The volume per atom, density and bulk modulus of crystals of space group I4/mmm

For 6 crystals of space group I4/mmm we have calculated the volume per atom, density and bulk modulus with PBE, using VASP, and the results are collected in the following table. Unlike the other columns, the mean atomic mass is not calculated but follows from the formula alone.

| crystal | mean atomic mass (u) | volume per atom (Å³) | density (g/cm³) | bulk modulus (GPa) |
|---|---|---|---|---|
| Zr3CN2 | 52 | 12.455 | 6.970 | 240 |
| Ni | 59 | 10.833 | 8.997 | 198 |
| Mn | 55 | 11.477 | 7.948 | 151 |
| VAl3 | 33 | 14.746 | 3.713 | 121 |
| BaLi2Se2 | 62 | 23.279 | 4.410 | 37 |
| Ca2Sb | 67 | 31.961 | 3.497 | 35 |

The highest density in the table belongs to Ni (8.997 g/cm³), the lowest to Ca2Sb (3.497 g/cm³). The density tends to run against the volume per atom. Crystals whose volume per atom is larger mostly show a lower density, though not in every case. Compare BaLi2Se2 with VAl3. The volume per atom is 23.279 Å³ for BaLi2Se2 and 14.746 Å³ for VAl3, so that of BaLi2Se2 is larger. Even so, the density of BaLi2Se2, 4.410 g/cm³, is higher than that of VAl3, 3.713 g/cm³. The higher density of BaLi2Se2 compared with VAl3 comes from the mass of its atoms. They average 62 u, against 33 u for VAl3, and this outweighs the larger volume per atom of BaLi2Se2, since density is mean atomic mass over volume per atom.